### Change in volume per atom, gap between filled and empty levels, maximum atomic spin moment and distance to the site's neighbours of point defects in crystals that contain scandium

We calculated the change in volume per atom, gap between filled and empty levels, maximum atomic spin moment and distance to the site's neighbours of 6 point defects in crystals that contain scandium with PBEsol, using VASP, and collected the results in the table below.

| crystal | crystal structure | defect | change in volume (%) | gap between filled and empty levels (eV) | max. spin moment of an atom (μB) | mean distance to neighbours (Å) |
|---|---|---|---|---|---|---|
| ScZnAlO4 | R3m | Ag-doped, cell of 28 atoms | 1.971 | 0.00 | 0.372 | 2.1719 |
| Sc2AlN3 | Cmc2_1 | Pb-doped, cell of 36 atoms | 3.435 | 0.00 | 0.190 | 2.2743 |
| ScAl7N8 | Cm | 7.14% Hg | 3.233 | 0.09 | 0.177 | 2.2249 |
| ScAl5N6 | Cm | C-doped, cell of 36 atoms | 0.752 | 0.19 | 0.254 | 2.0034 |
| ScAlO3 | R3c | 25% Pb | 11.357 | 0.07 | 0.241 | 2.3223 |
| ScAl2N3 | Cm | 8.33% C | 1.176 | 0.18 | 0.282 | 2.0287 |

On the whole, the change in volume per atom drops as the gap between filled and empty levels rises, though not in every case. ScAlO3 with 25% Pb and Ag-doped ScZnAlO4 go against this. ScAlO3 with 25% Pb has the larger gap between filled and empty levels (0.07 eV against 0.00 eV), yet its change in volume per atom is larger (11.357 % against 1.971 %).